Crystals that contain ruthenium: formation energy, bulk modulus and Poisson's ratio

Below are 14 crystals that contain ruthenium with their formation energy, bulk modulus and Poisson's ratio. Each value was computed in VASP 6.6.1 at the LDA level.

| crystal | structure | formation energy (eV/atom) | bulk modulus (GPa) | Poisson's ratio |
|---|---|---|---|---|
| FeRuSe4 | P2/m | -0.50 | 152.0 | 0.2366 |
| RuGe | CsCl type | -0.29 | 250.5 | 0.3459 |
| FeCoRuSi | F-43m | -0.33 | 269.5 | 0.3304 |
| TiRu | CsCl type | -0.76 | 248.1 | 0.2945 |
| RuO2 | Pa-3 | -1.44 | 338.9 | 0.2839 |
| RuSi | CsCl type | -0.69 | 288.3 | 0.3166 |
| FeRuS4 | P2/m | -0.82 | 185.0 | 0.2198 |
| Zn2PdRu | Pmm2 | -0.11 | 201.6 | 0.3370 |
| RhRu3N | Pm-3m | 0.16 | 337.9 | 0.2898 |
| TiNbRu2 | Heusler | -0.46 | 258.6 | 0.3712 |
| Al6NiRu | P-6m2 | -0.44 | 140.1 | 0.3551 |
| Al2CoRu | P4/mmm | -0.66 | 215.3 | 0.2632 |
| AlRu | P2_13 | -0.47 | 215.1 | 0.3208 |
| AlRu2Mo | Heusler | -0.30 | 284.1 | 0.3398 |

Top of the range in bulk modulus: RuO2, 338.9 GPa. Bottom: Al6NiRu, 140.1 GPa. No clear trend links the bulk modulus to the formation energy here.